Computed minimum direct gap and electron affinity for a set of sheets that contain sulfur

For 17 sheets that contain sulfur, the table reports minimum direct gap and electron affinity as obtained from calculations with r2SCAN+rVV10. These calculations were carried out in VASP. The geometries used here come from an earlier relaxation with r2SCAN+D3(BJ).

```
crystal	form	minimum direct gap (eV)	electron affinity (eV)
HfTiSe2S2	2 layers	0.369	5.530
Bi2S3	2 layers	1.101	5.272
Bi2Te2S	turned 180°, Te over Te	1.232	4.506
ZrSnS4	single layer	1.267	6.267
HfSnSe2S2	single layer	1.273	6.196
ZrHfS4	3 layers	1.450	5.285
Nb2SeS3Br4	2 layers	1.551	4.245
Hf2Sn2Se5S3	single layer	1.636	5.151
InS	3 layers	1.645	4.598
Sb2S3	2 layers	1.686	4.099
In2SeS	2 layers	1.689	4.467
Mo2SeS3	2 layers	1.707	4.073
Pt2SnS6	2 layers	1.756	4.868
MoS2	single layer	1.817	4.358
W2SeS3	single layer	1.896	3.847
WS2	2 layers	1.937	3.955
Cu2WS4	4 layers	2.058	4.210
```

Of the crystals listed, Cu2WS4 has the largest minimum direct gap, at 2.058 eV. The smallest minimum direct gap belongs to HfTiSe2S2, at 0.369 eV. Crystals with a larger minimum direct gap tend to have a smaller electron affinity.

The trend does not hold for Pt2SnS6 relative to Nb2SeS3Br4. The minimum direct gap is larger for Pt2SnS6 (1.756 eV) than for Nb2SeS3Br4 (1.551 eV). The electron affinity of Pt2SnS6 (4.868 eV) is nonetheless larger than that of Nb2SeS3Br4 (4.245 eV). The mean minimum direct gap is 1.964 eV over the 3 crystals that contain tungsten. Over all other crystals it is 1.441 eV.